**Computed bulk modulus and density of states near the Fermi level across crystals that contain selenium**

This table brings together the bulk modulus and density of states near the Fermi level of 8 crystals that contain selenium. The numbers come from calculations with r2SCAN+rVV10 in the unnamed plane-wave code.

```
crystal   structure  bulk modulus (GPa)  DOS within 0.2 eV of the Fermi level (states/eV per atom)
Ni2SeS        P-6m2                 140                                                        0.6
MoSe3          Cmcm                  40                                                        0.5
GeSeS          P3m1                  39                                                        0.1
TaSe2      P6_3/mmc                  48                                                        0.8
TaSe2     CdI2 type                  43                                                        0.5
CaPd5Se      P4/mmm                 127                                                        0.4
ZnCoSe2       P-4m2                  26                                                        0.1
Hf3Te5Se         R3                  28                                                        0.1
```

Sorting the table by density of states near the Fermi level shows that the bulk modulus mostly increases along with it, in the sense that a higher density of states near the Fermi level tends to go with a higher bulk modulus. An exception to this trend shows up with MoSe3 and CaPd5Se. Although MoSe3 has the higher density of states near the Fermi level of the two (0.5 states/eV per atom against 0.4 states/eV per atom), its bulk modulus is lower, at 40 GPa against 127 GPa. The bulk modulus spans from 26 GPa for ZnCoSe2 up to 140 GPa for Ni2SeS.